The volume per atom and density below were calculated for 18 crystals that contain silicon with PBE, using the unnamed plane-wave code. The mean atomic mass is not a calculated result but follows from the formula.

```
crystal,structure,volume per atom (Å³),mean atomic mass (u),density (g/cm³)
SiBi2Te5,Cmcm,36.6,136,6.1
SiC,P4_2/ncm,12.4,20,2.7
Pd3PtSi,P6/mmm,20.7,108,8.7
CoSi,Pmma,10.7,44,6.7
Na4SrCaSi2,P-4m2,26.2,34,2.2
Si3S2,I4/mmm,17.7,30,2.8
Si2B,Pnnm,12.3,22,3.0
MoSi5,P4/mmm,21.3,39,3.1
FeSi,P2_13,11.0,42,6.3
SiGe2,CdI2 type,19.0,58,5.0
Na2LuSi,P6/mmm,44.3,62,2.3
Si7Ge,Cm,20.8,34,2.7
Si2Ge,I4/mmm,16.4,43,4.3
NiSi,rock salt,13.3,43,5.4
BaSi3,Cu3Au type,22.6,55,4.1
PtSiPb3,cubic perovskite,31.3,169,9.0
SrMg6Si,Amm2,25.1,33,2.2
Ti3Si2,Pm-3m,18.8,40,3.5
```

On the whole, the density is higher where the mean atomic mass is higher. Na2LuSi and FeSi are an exception. With 62 u against 42 u, Na2LuSi has the higher mean atomic mass, yet its density of 2.3 g/cm³ is lower than the 6.3 g/cm³ of FeSi. Na2LuSi has the heavier atoms, yet it is less dense than FeSi. Each atom occupies 44.3 Å³, against 11.0 Å³ in FeSi, and that difference in volume decides the density.